The table below holds the work function and density of states near the Fermi level of 11 films that contain silicon. All values were calculated with rev-vdW-DF2 in VASP. The crystal structures had been relaxed beforehand with r2SCAN.

```json
[
  {"crystal": "YRu2Si2(100)", "crystal structure": "I4/mmm", "film": "4.1 Å", "work function (eV)": 4.6, "DOS within 0.2 eV of the Fermi level (states/eV per atom)": 0.98},
  {"crystal": "TiWSi2(100)", "crystal structure": "Pmn2_1", "film": "7.9 Å", "work function (eV)": 4.6, "DOS within 0.2 eV of the Fermi level (states/eV per atom)": 0.76},
  {"crystal": "VSi2(11-20)", "crystal structure": "P6_222", "film": "9.8 Å", "work function (eV)": 4.5, "DOS within 0.2 eV of the Fermi level (states/eV per atom)": 0.69},
  {"crystal": "TiNbSi2Ge2(100)", "crystal structure": "C2", "film": "8.5 Å", "work function (eV)": 4.5, "DOS within 0.2 eV of the Fermi level (states/eV per atom)": 0.54},
  {"crystal": "NiIrSi4(11-20)", "crystal structure": "R-3m", "film": "3.9 Å", "work function (eV)": 4.9, "DOS within 0.2 eV of the Fermi level (states/eV per atom)": 0.45},
  {"crystal": "Ni2SiGe(001)", "crystal structure": "P2_1/m", "film": "11.3 Å", "work function (eV)": 4.7, "DOS within 0.2 eV of the Fermi level (states/eV per atom)": 0.44},
  {"crystal": "ZrTiSi4(010)", "crystal structure": "P-1", "film": "15.1 Å", "work function (eV)": 4.1, "DOS within 0.2 eV of the Fermi level (states/eV per atom)": 0.39},
  {"crystal": "HfMo2Si6(001)", "crystal structure": "C222", "film": "19.5 Å", "work function (eV)": 4.4, "DOS within 0.2 eV of the Fermi level (states/eV per atom)": 0.37},
  {"crystal": "TaSi2(11-20)", "crystal structure": "P6_222", "film": "8.7 Å", "work function (eV)": 4.4, "DOS within 0.2 eV of the Fermi level (states/eV per atom)": 0.35},
  {"crystal": "TaSiC2(11-20)", "crystal structure": "R3m", "film": "9.6 Å", "work function (eV)": 4.3, "DOS within 0.2 eV of the Fermi level (states/eV per atom)": 0.27},
  {"crystal": "Pt2SiGe(100)", "crystal structure": "Pmma", "film": "4.9 Å", "work function (eV)": 5.1, "DOS within 0.2 eV of the Fermi level (states/eV per atom)": 0.17}
]
```

No crystal in the table exceeds the density of states near the Fermi level of YRu2Si2(100) (0.98 states/eV per atom), and none falls below that of Pt2SiGe(100) (0.17 states/eV per atom). No clear relation between work function and density of states near the Fermi level emerges from the table.